**Crystals that contain silicon: band gaps**

Table lists 10 crystals that contain silicon with band gaps, calculated with HSE06 in PySCF. Before the runs, all structures had been relaxed with r2SCAN. Note on mean atomic mass: derived from the formula only.

```
crystal             band gap (eV)  mean atomic mass (u)
SiGe (P3m1)                  0.83                    50
Si5GeSn2 (Cmm2)              0.70                    56
Ba3SiO (Pm-3m)               0.00                    91
Si3Ge5 (Amm2)                0.23                    56
SiGe7 (Amm2)                 0.00                    67
Si5Ge2Sn (Amm2)              0.74                    51
SiGe (Pmna)                  1.03                    50
SiGe (zinc blende)           1.10                    50
Ru4Si3Ge (R3)                0.61                    70
SiGe (P-3m1)                 0.69                    50
```

Where the mean atomic mass is higher, the band gap is mostly smaller. Si5Ge2Sn and SiGe (P-3m1) go against the trend. Mean atomic mass: 51 u and 50 u. Band gap: 0.74 eV and 0.69 eV, so the band gap of Si5Ge2Sn is larger.